PET-OMat-S calculations in UPET 0.3.1 gave the elastic constant C12 and elastic constant C13 listed here for 10 crystals of space group R3m that contain antimony.

\begin{tabular}{lrr}
\hline
crystal & C12 (GPa) & C13 (GPa) \\
\hline
V2MnCoSb2 & 76.7 & 85 \\
Y2Ni2BiSb & 44.7 & 51 \\
MgIrSb2 & 106.7 & 45 \\
Ga4InSb3N2 & 57.7 & 38 \\
Al3In2SbAs4 & 34.4 & 29 \\
Al2In5Sb2N5 & 53.1 & 29 \\
In5SbAs3P & 29.8 & 26 \\
AlHgSbSe & 26.4 & 25 \\
Ga4InSb3P2 & 31.8 & 24 \\
Ga4InSb3As2 & 29.1 & 22 \\
\hline
\end{tabular}

Where the elastic constant C12 is higher, the elastic constant C13 tends to be higher too. Compare Ga4InSb3N2 and Y2Ni2BiSb: the elastic constant C12 is 57.7 GPa against 44.7 GPa, so higher for Ga4InSb3N2, but the elastic constant C13 of Ga4InSb3N2, 38 GPa, is lower than the 51 GPa of Y2Ni2BiSb.

The elastic constant C12 ranges from 26.4 GPa for AlHgSbSe to 106.7 GPa for MgIrSb2. For Ga4InSb3N2 57.7 GPa, Ga4InSb3P2 31.8 GPa, Ga4InSb3As2 29.1 GPa, where only one element changes down its group, the elastic constant C12 declines at each step.